### Calculated distance to the site's neighbours and change in volume per atom of point defects in crystals that contain indium

This table records the distance to the site's neighbours and change in volume per atom calculated for 7 point defects in crystals that contain indium. The unnamed code was used with PBEsol throughout.

| crystal | crystal structure | defect | mean distance to neighbours (Å) | change in volume (%) |
|---|---|---|---|---|
| Y2ScInN4 | Cm | 12.5% Ba | 2.594 | 3.2 |
| InBO3 | R-3c | F-doped, cell of 40 atoms | 1.436 | 2.6 |
| InNi | CsCl type | Pb-doped, cell of 32 atoms | 2.711 | 0.9 |
| GaIn3Sb3P | Pmm2 | Hg-doped, cell of 32 atoms | 2.755 | 0.8 |
| AlGaInSb2P | C222_1 | Si-doped, cell of 24 atoms | 2.614 | 0.6 |
| In2HgS4 | I4_1/amd | Ge-doped, cell of 28 atoms | 2.527 | -0.9 |
| In4CuAg3Te8 | P-4 | Si-doped, cell of 32 atoms | 2.663 | -0.9 |

Of the crystals in the table, Hg-doped GaIn3Sb3P had the largest distance to the site's neighbours, at 2.755 Å, and F-doped InBO3 the smallest, at 1.436 Å. In this set of crystals, the change in volume per atom gave no clear indication of the distance to the site's neighbours.